# Results for crystals that contain germanium: densities of states near the Fermi level

The values below are densities of states near the Fermi level of 16 crystals that contain germanium, computed with rVV10 as implemented in VASP. These calculations start from structures relaxed with another method, r2SCAN. The mean atomic mass is not a calculated result but follows from the formula.

| crystal | structure | DOS within 0.2 eV of the Fermi level (states/eV per atom) | mean atomic mass (u) |
|---|---|---|---|
| Cr2GeC | P6_3/mmc | 0.973 | 47.16 |
| V2GeC | P6_3/mmc | 0.651 | 46.63 |
| Ni2Ge | P6_3/mmc | 0.610 | 63.34 |
| GeSn3 | I-42d | 0.511 | 107.19 |
| HfTa2Nb2Ge5 | R3m | 0.508 | 108.94 |
| W2GeC | P6_3/mmc | 0.474 | 113.08 |
| Zr2TaGe2 | P4/mbm | 0.428 | 101.73 |
| Nb2GeC | P6_3/mmc | 0.364 | 67.61 |
| Ni4Si3Ge | R3 | 0.354 | 48.96 |
| SrPtGe3 | I4mm | 0.332 | 100.12 |
| CuGeAsTe | R3m | 0.298 | 84.67 |
| WGe2 | I4/mmm | 0.275 | 109.70 |
| Cd2Ge2I3N3 | R3 | 0.220 | 79.28 |
| CuGeAsSe | R3m | 0.170 | 72.52 |
| W2MoSi5Ge | Cm | 0.101 | 75.19 |
| CuGeAsS | R3m | 0.080 | 60.79 |

The density of states near the Fermi level ranges from 0.080 states/eV per atom for CuGeAsS to 0.973 states/eV per atom for Cr2GeC. Across the table, knowing the mean atomic mass of a crystal says little about its density of states near the Fermi level.

The series CuGeAsS 0.080 states/eV per atom, CuGeAsSe 0.170 states/eV per atom, CuGeAsTe 0.298 states/eV per atom changes only one element, down its group, and the density of states near the Fermi level increases each time. Averaged over the 4 crystals that contain carbon, the density of states near the Fermi level is 0.615 states/eV per atom, compared with 0.324 states/eV per atom for the rest. The results say nothing about whether all of these crystals can be made, and some of them exist only on paper.